Data on crystals that contain mercury: band gaps

The table below gives the band gaps of 9 crystals that contain mercury, calculated with G0W0@PBE in VASP 6.6.1. Each structure had first been relaxed with PBE. The mean atomic mass requires no calculation, being determined by the formula.

| crystal | mean atomic mass (u) | band gap (eV) |
|---|---|---|
| HgSbAsO6 (P312) | 55 | 1.46 |
| Zn2CdHgS4 (P3m1) | 72 | 1.23 |
| MgHgS2 (P3m1) | 72 | 1.41 |
| HgAs2O6 (P-31m) | 50 | 1.89 |
| MgZnHgTe3 (P3m1) | 112 | 0.84 |
| ZnCdHgS3 (P3m1) | 79 | 0.91 |
| HgTe (P3_221) | 164 | 1.01 |
| Ga2HgS4 (P-42m) | 67 | 1.95 |
| Zn3HgS4 (P3m1) | 66 | 1.45 |

Where the band gap is larger, the mean atomic mass is generally lower. The tendency does not hold for Ga2HgS4 and HgSbAsO6. Here the crystal with the larger band gap, Ga2HgS4 (1.95 eV against 1.46 eV), has the higher mean atomic mass (67 u against 55 u).

The calculations do not indicate whether all the crystals can be prepared, and some have so far existed only on paper.